Calculated volume per atom and density of crystals of space group P4mm that contain silicon

We begin with a table of 14 crystals of space group P4mm that contain silicon and their volume per atom and density. The values come from calculations with PBE, carried out in GPAW. The mean atomic mass follows from the formula alone, so it is not among the calculated results.

```
crystal	mean atomic mass (u)	volume per atom (Å³)	density (g/cm³)
NiPtRu3Si5	69.7	12.9	9.0
NbWSi2Ge2	79.7	15.1	8.8
CoNi2PtSi8	49.7	14.0	5.9
PtIrRu3Si5	83.1	13.3	10.4
HfTiCu2Si4	58.2	14.6	6.6
Cu2SiAsP	52.2	16.6	5.2
Ni3PtSi2Ge2	71.6	13.4	8.9
WMoSi3Ge	72.8	14.1	8.6
Na2Al2SiPb	55.9	23.9	3.9
CoNiSiGe	54.6	12.1	7.5
SrY2Si2	64.3	36.8	2.9
CoNiRu2Si8	45.4	14.2	5.3
CoPdRu2Si8	49.3	14.9	5.5
WMoSi2Ge2	80.2	14.5	9.2
```

Crystals with a larger volume per atom tend to have a lower density. We should not read too much into this tendency. For WMoSi2Ge2 the volume per atom is 14.5 Å³ and for CoNiSiGe it is 12.1 Å³, so WMoSi2Ge2 has the larger volume per atom. Its density, however, is higher, at 9.2 g/cm³ against 7.5 g/cm³. WMoSi2Ge2 has more volume per atom than CoNiSiGe, yet it is denser. This follows from its heavier atoms, with a mean atomic mass of 80.2 u against 54.6 u, since density is that mass divided by the volume per atom. Among the crystals in the table, SrY2Si2 has the largest volume per atom (36.8 Å³), and CoNiSiGe has the smallest volume per atom (12.1 Å³).